Calculated band gaps of crystals that contain scandium

We report here the band gaps of 10 crystals that contain scandium, as calculated at the LDA level in GPAW. All calculations were carried out on structures relaxed beforehand with PBEsol. It should be borne in mind that the mean atomic mass is determined by the formula and not by the calculations.

```
crystal	structure	mean atomic mass (u)	band gap (eV)
ScAl3N4	P3m1	23	2.9
Sc2O3	P-3m1	28	3.4
Sc2AlGaS6	Cm	38	1.1
Sc2InN3	P3m1	41	1.7
Y3ScIn2N6	Pmmm	52	0.4
ScCo5	P6/mmm	57	0.0
ScVZn2	P4/mmm	57	0.0
ScIrSi3	I4mm	64	0.0
Sc2ZrAs2Se2	Pmmm	70	0.0
ScPb3B3	R3m	100	0.0
```

In general, the mean atomic mass tends to be lower where the band gap is larger. This tendency is not without exceptions. Sc2O3 has a larger band gap than ScAl3N4 (3.4 eV against 2.9 eV), yet its mean atomic mass is higher (28 u against 23 u).

The band gaps obtained with LDA generally underestimate those found by experiment.